We consider 11 crystals that contain ruthenium. Their density, formation energy and volume per atom were computed in VASP 6.6.1 at the AM05 level and are listed below. The column for mean atomic mass is taken from the formula alone, not from the calculations.

```
crystal      structure  density (g/cm³)  formation energy (eV/atom)  volume per atom (Å³)  mean atomic mass (u)
Al6CoRh2Ru3       Cmmm              7.9                     -0.7812                  12.9                 60.82
AlCuRu2          I-4m2              9.4                     -0.0732                  13.0                 73.17
Al3Rh2Ru        P4/mmm              8.2                     -0.9663                  13.1                 64.64
TiAlNiRu          P4mm              7.4                     -0.6511                  13.1                 58.65
NiRuSi4         P4/mmm              5.5                     -0.4486                  13.8                 45.35
Pd3RuSi8         Pm-3m              5.8                     -0.3655                  15.3                 53.75
Ru4GeSn3            R3             10.7                     -0.1165                  16.1                104.13
Ru3OsGeSn3          P1             11.8                     -0.0101                  16.2                115.27
Ru2Os2GeSn3         P1             12.9                      0.1001                  16.3                126.42
RuOs3GeSn3          P1             13.9                      0.2138                  16.4                137.56
RuSb2             Pnnm              9.1                     -0.2605                  20.9                114.86
```

Crystals with a larger volume per atom tend to have a higher mean atomic mass as well. The rule is not strict. Compare Pd3RuSi8 and AlCuRu2. The volume per atom of Pd3RuSi8 is larger, at 15.3 Å³ against 13.0 Å³. Yet its mean atomic mass is lower: 53.75 u against 73.17 u.

Another exception appears when NiRuSi4 is compared with Al6CoRh2Ru3. NiRuSi4 has a larger volume per atom (13.8 Å³ against 12.9 Å³). Its mean atomic mass is still lower (45.35 u against 60.82 u). At the top of the range lies RuSb2, with a volume per atom of 20.9 Å³. At the bottom lies Al6CoRh2Ru3, with 12.9 Å³. The mean volume per atom is 13.0 Å³ among the 4 crystals that contain aluminium. It is 16.4 Å³ among all other entries. Calculations of this kind do not show whether all of these crystals can be made. Some of them exist only on paper.